The values in this table are calculated effective electron mass and minimum direct gap for 13 crystals of three elements, obtained with GLLB-SC as implemented in GPAW. Before these calculations, all structures had been relaxed with PBE+D3(BJ). The mean atomic mass is taken from the formula rather than from the calculations.

| crystal | structure | electron mass (mₑ) | minimum direct gap (eV) | mean atomic mass (u) |
|---|---|---|---|---|
| WSeS | P-6m2 | 0.4 | 0.49 | 98.29 |
| PbBi4Te7 | P-3m1 | 0.1 | 0.70 | 161.36 |
| AlB3N4 | Pmm2 | 0.8 | 5.18 | 14.43 |
| AlB2N3 | P6_3/mmc | 1.0 | 5.27 | 15.10 |
| TiSnS4 | P3m1 | 0.8 | 1.30 | 49.14 |
| GaInSe2 | P6_3mc | 0.1 | 0.97 | 85.62 |
| Ga4N3Cl3 | Cm | 0.3 | 3.93 | 42.73 |
| Ga2SeS | P-6m2 | 0.2 | 1.91 | 62.62 |
| CaClF | P3m1 | 1.2 | 8.83 | 31.51 |
| W4Te3Se5 | P3m1 | 0.5 | 1.17 | 126.08 |
| ZnSiN2 | R3m | 0.3 | 1.85 | 30.37 |
| Zr2SeS3 | P3m1 | 0.6 | 1.92 | 59.60 |
| ZrSeS | P3m1 | 0.6 | 2.08 | 67.42 |

At 8.83 eV, the minimum direct gap of CaClF is the largest in the table. The smallest is that of WSeS, at 0.49 eV. Across the table, the minimum direct gap tends to be smaller in crystals whose mean atomic mass is higher. ZrSeS departs from this pattern relative to TiSnS4. Its mean atomic mass is higher, 67.42 u against 49.14 u, while its minimum direct gap is larger, 2.08 eV against 1.30 eV. Ga4N3Cl3 compared with ZnSiN2 gives a second exception. Its mean atomic mass is higher (42.73 u against 30.37 u), and its minimum direct gap is nevertheless larger (3.93 eV against 1.85 eV). Splitting the table gives a mean minimum direct gap of 1.42 eV for the 6 crystals that contain selenium and 3.87 eV for all others.